### Substitution energy, change in volume per atom and distance to the site's neighbours of germanium-doped crystals

Below are calculated values of substitution energy, change in volume per atom and distance to the site's neighbours for 14 germanium-doped crystals. The calculations used PET-MAD-S 1.6+D3(BJ) in UPET.

```
crystal,crystal structure,defect,substitution energy (eV),change in volume (%),mean distance to neighbours (Å)
InAlSb2,P-4m2,"Ge-doped, cell of 32 atoms",0.684,-1.4,2.5276
In2AsP,R3m,"Ge-doped, cell of 28 atoms",0.704,-1.3,2.4280
GaInO3,P6_3/mmc,"Ge-doped, cell of 30 atoms",1.087,-0.1,1.8492
GaIn3N4,Cm,"Ge-doped, +1.2% biaxial strain in the (001) plane, cell of 32 atoms",0.563,-0.1,1.9465
AlIn3P4,P-43m,"Ge-doped, cell of 32 atoms",1.589,0.1,2.3674
Ga5AsP4,Cm,"Ge-doped, cell of 30 atoms",1.110,0.1,2.3495
GaP,R-3m,"Ge-doped, +0.75% biaxial strain in the (0001) plane, cell of 28 atoms",0.788,0.1,2.3662
Ga2AsP,Pm,"Ge-doped, cell of 24 atoms",1.340,0.2,2.3746
Al2Ga5As7,R3m,"Ge-doped, cell of 42 atoms",1.043,0.3,2.4539
AlInAs2,P-4m2,"Ge-doped, cell of 32 atoms",1.336,0.3,2.4702
GaInCu2Se4,I-4,"Ge-doped, cell of 32 atoms",1.649,0.4,2.4560
Al2GaAs2P,P3m1,"Ge-doped, cell of 24 atoms",2.092,0.5,2.3880
Cu3PSe4,I-42m,"Ge-doped, cell of 32 atoms",-0.811,0.8,2.3728
Si3SnC4,P3m1,"Ge-doped, cell of 32 atoms",1.234,0.9,1.9864
```

The largest distance to the site's neighbours here is 2.5276 Å, for Ge-doped InAlSb2. The smallest is 1.8492 Å, for Ge-doped GaInO3. The substitution energy and the distance to the site's neighbours show no clear relation in this table. The 5 crystals that contain aluminium have a mean distance to the site's neighbours of 2.4414 Å. The others have a mean of 2.2366 Å. Each defect is neutral. The pure elements serve as the source and sink of atoms in the energies.